# Electron affinity, ionisation energy and minimum direct gap of films with (11-20) faces

Each row gives electron affinity, ionisation energy and minimum direct gap for one of 11 films with (11-20) faces. The numbers were calculated with r2SCAN, using VASP.

| crystal | crystal structure | film | electron affinity (eV) | ionisation energy (eV) | minimum direct gap (eV) |
|---|---|---|---|---|---|
| KInS2(11-20) | R-3m | 5.9 Å | 2.60 | 4.758 | 2.2 |
| SiGe(11-20) | wurtzite | 7.8 Å, H-capped | 2.93 | 4.902 | 2.5 |
| MgZn2Se3(11-20) | P3m1 | 4.1 Å | 3.17 | 6.179 | 3.0 |
| Si(11-20) | R-3 | 7.0 Å, H-capped | 3.48 | 4.992 | 1.7 |
| In2AsP(11-20) | P3m1 | 4.2 Å | 3.49 | 5.671 | 2.2 |
| In3P2N(11-20) | P3m1 | 3.9 Å | 3.71 | 5.640 | 2.0 |
| GaAlN2(11-20) | R3m | 4.7 Å | 3.76 | 5.500 | 1.8 |
| GaInSb2(11-20) | R3m | 9.1 Å | 3.91 | 4.782 | 1.1 |
| Hg2TeS(11-20) | R3m | 4.4 Å | 3.94 | 5.473 | 1.5 |
| MgZnO2(11-20) | R-3m | 4.5 Å | 4.09 | 4.534 | 0.5 |
| InSb(11-20) | wurtzite | 6.9 Å | 4.20 | 5.133 | 1.3 |

The largest minimum direct gap in the table belongs to MgZn2Se3(11-20), at 3.0 eV. The smallest belongs to MgZnO2(11-20), at 0.5 eV. On the whole, the minimum direct gap is smaller in crystals whose electron affinity is larger. The tendency does not hold for MgZn2Se3(11-20) compared with KInS2(11-20). MgZn2Se3(11-20) has the larger electron affinity, 3.17 eV against 2.60 eV. Its minimum direct gap of 3.0 eV is still larger than the 2.2 eV of KInS2(11-20).